For 16 crystals that contain rubidium, the table gives the band gap, formation energy and volume per atom. The calculations used PBE as implemented in the unnamed code. The mean atomic mass follows directly from the formula and was not calculated.

```json
[
  {"crystal": "RbLuAg8Sb4", "structure": "C2/m", "band gap (eV)": 0.0, "mean atomic mass (u)": 115.0, "formation energy (eV/atom)": -0.13, "volume per atom (Å³)": 23.4},
  {"crystal": "RbKLa2S4", "structure": "C2/m", "band gap (eV)": 2.7, "mean atomic mass (u)": 66.3, "formation energy (eV/atom)": -1.92, "volume per atom (Å³)": 30.4},
  {"crystal": "RbK3Ni2O4", "structure": "Amm2", "band gap (eV)": 0.9, "mean atomic mass (u)": 38.4, "formation energy (eV/atom)": -1.15, "volume per atom (Å³)": 21.5},
  {"crystal": "RbCd2AsSe", "structure": "I-4m2", "band gap (eV)": 0.0, "mean atomic mass (u)": 92.8, "formation energy (eV/atom)": -0.47, "volume per atom (Å³)": 35.0},
  {"crystal": "RbZn2AsSe", "structure": "I-4m2", "band gap (eV)": 0.0, "mean atomic mass (u)": 74.0, "formation energy (eV/atom)": -0.45, "volume per atom (Å³)": 29.6},
  {"crystal": "Cs2RbSn3I9", "structure": "P-3m1", "band gap (eV)": 0.5, "mean atomic mass (u)": 123.3, "formation energy (eV/atom)": -1.06, "volume per atom (Å³)": 49.4},
  {"crystal": "RbCa2Nb3O10", "structure": "P4/mmm", "band gap (eV)": 1.6, "mean atomic mass (u)": 37.8, "formation energy (eV/atom)": -2.76, "volume per atom (Å³)": 14.8},
  {"crystal": "Rb2Bi3", "structure": "Fmmm", "band gap (eV)": 0.0, "mean atomic mass (u)": 159.6, "formation energy (eV/atom)": -0.29, "volume per atom (Å³)": 44.6},
  {"crystal": "RbNaH2O2", "structure": "Pm", "band gap (eV)": 2.5, "mean atomic mass (u)": 23.7, "formation energy (eV/atom)": -1.26, "volume per atom (Å³)": 17.3},
  {"crystal": "Rb5Ca2As3", "structure": "I4/mmm", "band gap (eV)": 0.0, "mean atomic mass (u)": 73.2, "formation energy (eV/atom)": -0.55, "volume per atom (Å³)": 37.4},
  {"crystal": "RbTaO3", "structure": "cubic perovskite", "band gap (eV)": 2.1, "mean atomic mass (u)": 62.9, "formation energy (eV/atom)": -2.56, "volume per atom (Å³)": 13.4},
  {"crystal": "Rb3As", "structure": "P6_3/mmc", "band gap (eV)": 0.0, "mean atomic mass (u)": 82.8, "formation energy (eV/atom)": -0.27, "volume per atom (Å³)": 44.9},
  {"crystal": "RbK5S6", "structure": "Amm2", "band gap (eV)": 1.5, "mean atomic mass (u)": 39.4, "formation energy (eV/atom)": -0.95, "volume per atom (Å³)": 32.2},
  {"crystal": "RbKLu2S4", "structure": "C2/m", "band gap (eV)": 2.3, "mean atomic mass (u)": 75.3, "formation energy (eV/atom)": -1.84, "volume per atom (Å³)": 25.9},
  {"crystal": "RbTaO3", "structure": "Amm2", "band gap (eV)": 2.5, "mean atomic mass (u)": 62.9, "formation energy (eV/atom)": -2.56, "volume per atom (Å³)": 13.7},
  {"crystal": "RbKHo2S4", "structure": "C2/m", "band gap (eV)": 0.4, "mean atomic mass (u)": 72.8, "formation energy (eV/atom)": -1.81, "volume per atom (Å³)": 26.9}
]
```

The band gap tends to fall as the formation energy rises. The tendency does not hold for RbNaH2O2 and RbCa2Nb3O10. Although the formation energy of RbNaH2O2 is higher (-1.26 eV/atom against -2.76 eV/atom), its band gap is larger (2.5 eV against 1.6 eV). With PBE, calculated volumes are usually slightly too large, which makes the densities slightly too low. Calculations of this kind do not establish that all these crystals can be made. Some of them exist only on paper.